VASP calculations with optB86b-vdW gave the density and lattice parameter a of the 10 crystals with the Heusler structure tabulated below.

| crystal | density (g/cm³) | a (Å) |
|---|---|---|
| Ba2AuSb | 7.23 | 8.1681 |
| LiIn2Pt | 10.08 | 6.5767 |
| MnGaPd2 | 9.70 | 6.1374 |
| Sr2AuSb | 6.86 | 7.8214 |
| Al2RhOs | 10.70 | 5.9958 |
| TaAlFe2 | 10.46 | 5.8767 |
| Ni2ReSi | 11.43 | 5.7762 |
| NbAlFe2 | 7.52 | 5.8927 |
| Cr2TlCo | 10.14 | 6.2187 |
| Ca2AuSb | 6.43 | 7.4431 |

Ni2ReSi has the highest density in the table (11.43 g/cm³), Ca2AuSb the lowest density (6.43 g/cm³). The density mostly falls as the lattice parameter a rises, being lower in crystals whose lattice parameter a is larger. The tendency fails for Cr2TlCo compared with NbAlFe2: lattice parameter a 6.2187 Å against 5.8927 Å, yet density 10.14 g/cm³ against 7.52 g/cm³, so its density is higher despite its larger lattice parameter a. The same reversal holds for Ba2AuSb relative to Ca2AuSb: a larger lattice parameter a (8.1681 Å against 7.4431 Å) together with a higher density (7.23 g/cm³ against 6.43 g/cm³). Of the crystals, 3 contain antimony. Their mean density is 6.84 g/cm³, against 10.00 g/cm³ for the rest. Series with one element going down a group: Ca2AuSb 6.43 g/cm³, Sr2AuSb 6.86 g/cm³, Ba2AuSb 7.23 g/cm³. The density rises throughout.